### Computed density of states near the Fermi level and maximum atomic spin moment for point defects in crystals that contain chromium

Below are 16 point defects in crystals that contain chromium. The density of states near the Fermi level and maximum atomic spin moment in the table come from r2SCAN calculations run in the unnamed plane-wave code. The crystal structures were relaxed with PBEsol beforehand, and these calculations use those geometries.

```
crystal     crystal structure                                                     defect  DOS within 0.4 eV of the Fermi level (states/eV per atom)  max. spin moment of an atom (μB)
Cr2CuS4                spinel                               Cu vacancy, cell of 27 atoms                                                      0.365                              2.57
ZrTi3CrN5                I4mm                                                   16.7% Sn                                                      0.428                              2.38
Sr2CrO4                I4/mmm                                 Fe-doped, cell of 35 atoms                                                      0.327                              3.12
CrNiSe2                 P-3m1                                 Bi-doped, cell of 36 atoms                                                      0.403                              3.06
MnCrO4                   Cmmm                                 Cl-doped, cell of 24 atoms                                                      0.206                              2.35
Cr5P4I4                  P3m1                                 Te-doped, cell of 26 atoms                                                      0.267                              2.75
VCrO3                     R3c                                V vacancy, cell of 39 atoms                                                      0.262                              2.29
Cr2GaAuO4                C2/m              25% Rh, −1% biaxial strain in the (001) plane                                                      0.115                              2.36
Zr4CrN5                  Immm                 Zr vacancy (site 1 of 2), cell of 29 atoms                                                      0.239                              2.55
CrSi                    P2_13                           H interstitial, cell of 33 atoms                                                      0.655                              1.27
Nb3CrS6                P6_322                               Cr vacancy, cell of 39 atoms                                                      0.258                              2.65
ZrTi2Cr2N5                R3m                                                      20% C                                                      0.225                              2.31
ThCr2Si2               I4/mmm                                 Ta-doped, cell of 25 atoms                                                      0.554                              2.69
Hf2CrCN2                 P3m1  Cr-on-Hf antisite (next to 3 C and 3 N), cell of 24 atoms                                                      0.308                              2.32
CrAu7                   Fm-3m               Au vacancy (next to 12 Au), cell of 31 atoms                                                      0.300                              3.91
Cr2FeS4                spinel                        Fe-on-Cr antisite, cell of 28 atoms                                                      0.370                              3.12
```

The extremes of the density of states near the Fermi level are the H interstitial in CrSi at 0.655 states/eV per atom and Cr2GaAuO4 with 25% Rh at 0.115 states/eV per atom. Sorting by maximum atomic spin moment does not put the density of states near the Fermi level in any recognizable order. Averaged over the 4 entries that contain oxygen, the density of states near the Fermi level is 0.228 states/eV per atom. The remaining crystals average 0.364 states/eV per atom. Compare ZrTi3CrN5 with 16.7% Sn and Cl-doped MnCrO4: almost equal in maximum atomic spin moment (2.38 μB vs. 2.35 μB), yet the density of states near the Fermi level differs clearly (0.428 states/eV per atom vs. 0.206 states/eV per atom).